All entries in the table come from r2SCAN calculations in the unnamed plane-wave code and give the formation energy, shear modulus, band gap and bulk modulus of 21 crystals that contain strontium.

```
crystal,structure,formation energy (eV/atom),shear modulus (GPa),band gap (eV),bulk modulus (GPa)
Ba2SrF6,P-3m1,-4.190,27,7.3,64.33
SrTiO3,I4/mcm,-3.459,102,2.3,186.27
BaSrTi2O6,Fm-3m,-3.423,121,2.2,184.97
SrCaTi2O6,Fm-3m,-3.419,120,2.3,191.96
BaSrMn2F12,R-3m,-3.358,28,3.4,62.53
SrCeO3,P3m1,-3.356,33,2.2,111.32
Sr2TiGeO6,Fm-3m,-2.982,127,3.2,193.72
BaSrTiSnO6,I-4,-2.942,102,3.5,171.34
SrWO4,I4_1/amd,-2.843,23,5.1,68.30
Sr2ZrPbO6,Fm-3m,-2.695,78,3.2,149.70
Sr2GaSbO6,P4/mmm,-2.429,106,1.3,163.06
SrO2,I4/mmm,-2.091,49,3.5,86.66
SrSn2PbO6,P4/mmm,-1.998,97,2.2,168.81
BaSrPCl,P4/mmm,-1.882,24,0.0,39.40
BaSr2CaSb2O,I4mm,-1.806,24,1.3,36.67
SrBiSbO6,P312,-1.783,43,2.3,91.40
Ba2SrCaLi4Bi4,C2/m,-1.006,24,0.7,30.95
SrVNiAs2,I-4m2,-0.850,32,0.0,69.99
SrNiWAs2,I-4m2,-0.501,25,0.0,80.34
SrCdSi,P-6m2,-0.398,31,0.0,47.14
BaSrCu2Ge6,Amm2,-0.353,38,0.0,68.77
```

Crystals with a higher shear modulus tend to have a higher bulk modulus as well. Compared with SrWO4, SrCdSi has a higher shear modulus (31 GPa versus 23 GPa) and yet a lower bulk modulus (47.14 GPa versus 68.30 GPa). For the 5 crystals that contain titanium, the mean bulk modulus comes to 185.65 GPa. The other crystals average 83.71 GPa. Of all entries, Sr2TiGeO6 has the highest bulk modulus, at 193.72 GPa, and Ba2SrCaLi4Bi4 the lowest bulk modulus, at 30.95 GPa.